## A computational survey of lattice parameter a and band gap in crystals of space group Pmm2 that contain selenium

This table collects PBEsol results for the lattice parameter a and band gap of 14 crystals of space group Pmm2 that contain selenium. I performed the calculations with GPAW. I note that PBEsol typically underestimates band gaps relative to measurement.

```
crystal	a (Å)	band gap (eV)
MgZnSeS	3.96	1.96
Cd2Hg2Te2SeS	4.42	0.00
Zn4SeS3	3.84	1.73
Mg2Cd2Te2SeS	4.38	1.14
BeCd2PbSe4	4.09	0.67
BePbSeS	3.73	0.00
Sn2SeS	4.13	0.00
Mg2Zn2SeS3	3.92	2.09
Hg8Te7Se	4.58	0.00
Rb2Li2SeS	4.47	2.54
SrTiSeO2	3.83	1.20
CdHgSeS	4.23	0.00
MgHgTeSe	4.47	0.48
RbYSeO	3.76	0.75
```

I find the largest lattice parameter a for Hg8Te7Se and the smallest for BePbSeS, at 4.58 Å and 3.73 Å respectively. In these data, knowing the lattice parameter a of a crystal says little about its band gap. The 4 crystals that contain tellurium have a mean lattice parameter a of 4.46 Å, against 4.00 Å for the rest.